**Formation energy and volume per atom for a set of crystals of four elements**

The table lists the formation energy and volume per atom of 9 crystals of four elements, calculated with PBE in VASP 6.6.1. Of the listed quantities, the mean atomic mass is the one that does not depend on the calculations, since the formula determines it.

```
crystal,formation energy (eV/atom),volume per atom (Å³),mean atomic mass (u)
Sr3TiMoO7 (I4mm),-2.7974,13.466,43.22
ZrTi2MoO8 (C222),-2.7754,12.770,34.24
Mg2ZnSiO5 (Cmme),-2.4410,10.816,24.67
HfTi2TaSi4 (Pmm2),-0.4184,15.838,70.94
CoPdPt2Si8 (R-3m),-0.3804,15.387,65.02
NbWSi2Ge2 (P4mm),-0.2323,15.067,79.70
Sc2Cu3Ru3C2 (P-4m2),-0.0818,13.162,60.78
In2AgAuSn2 (P-6m2),0.0146,24.097,128.65
AlIn5Sb4N2 (P3m1),0.2068,28.025,93.01
```

Crystals with a larger volume per atom tend to have a higher mean atomic mass as well, though not without exception. The trend does not hold for Sr3TiMoO7 and Sc2Cu3Ru3C2. Although Sr3TiMoO7 has the larger volume per atom, 13.466 Å³ compared with 13.162 Å³, its mean atomic mass of 43.22 u is lower than that of Sc2Cu3Ru3C2, 60.78 u. The largest volume per atom belongs to AlIn5Sb4N2, at 28.025 Å³. The smallest volume per atom belongs to Mg2ZnSiO5, at 10.816 Å³.